Set out below are the band gap, ionisation energy and electron affinity of 10 films with (001) faces. Every value was calculated with GPAW 26.7.0, using PBEsol.

```json
[
  {"crystal": "MgHf2O5(001)", "crystal structure": "Cmcm", "film": "15.5 Å", "band gap (eV)": 3.703, "ionisation energy (eV)": 5.4, "electron affinity (eV)": 1.742},
  {"crystal": "Li4PH(001)", "crystal structure": "I4_1/a", "film": "15.1 Å", "band gap (eV)": 1.234, "ionisation energy (eV)": 3.4, "electron affinity (eV)": 2.164},
  {"crystal": "TaCuS3(001)", "crystal structure": "Pnma", "film": "5.8 Å", "band gap (eV)": 0.348, "ionisation energy (eV)": 5.5, "electron affinity (eV)": 5.103},
  {"crystal": "Mg2ZnCdO4(001)", "crystal structure": "–", "film": "12 Å, Cd at the surface", "band gap (eV)": 0.507, "ionisation energy (eV)": 4.5, "electron affinity (eV)": 4.033},
  {"crystal": "PbF2(001)", "crystal structure": "Pnma", "film": "7.6 Å", "band gap (eV)": 4.338, "ionisation energy (eV)": 6.4, "electron affinity (eV)": 2.098},
  {"crystal": "NaBH4(001)", "crystal structure": "P4_2/nmc", "film": "11.6 Å", "band gap (eV)": 5.777, "ionisation energy (eV)": 6.7, "electron affinity (eV)": 0.917},
  {"crystal": "TiO2(001)", "crystal structure": "–", "film": "14 Å, O at the surface", "band gap (eV)": 2.657, "ionisation energy (eV)": 6.6, "electron affinity (eV)": 3.991},
  {"crystal": "Ta3N5(001)", "crystal structure": "–", "film": "10 Å, Ta at the surface", "band gap (eV)": 1.153, "ionisation energy (eV)": 4.8, "electron affinity (eV)": 3.615},
  {"crystal": "ZrO2(001)", "crystal structure": "P2_1/c", "film": "7.8 Å", "band gap (eV)": 3.850, "ionisation energy (eV)": 7.2, "electron affinity (eV)": 3.318},
  {"crystal": "ZrTiO4(001)", "crystal structure": "C2/m", "film": "13.0 Å", "band gap (eV)": 3.092, "ionisation energy (eV)": 6.7, "electron affinity (eV)": 3.649}
]
```

Taken as a whole, the table shows the band gap decreasing as the electron affinity increases, albeit not in every case. Compare TiO2(001) with Ta3N5(001): the electron affinity is larger for TiO2(001) (3.991 eV, against 3.615 eV), whereas the band gap is larger (2.657 eV, against 1.153 eV). The band gap ranges from 0.348 eV for TaCuS3(001) to 5.777 eV for NaBH4(001).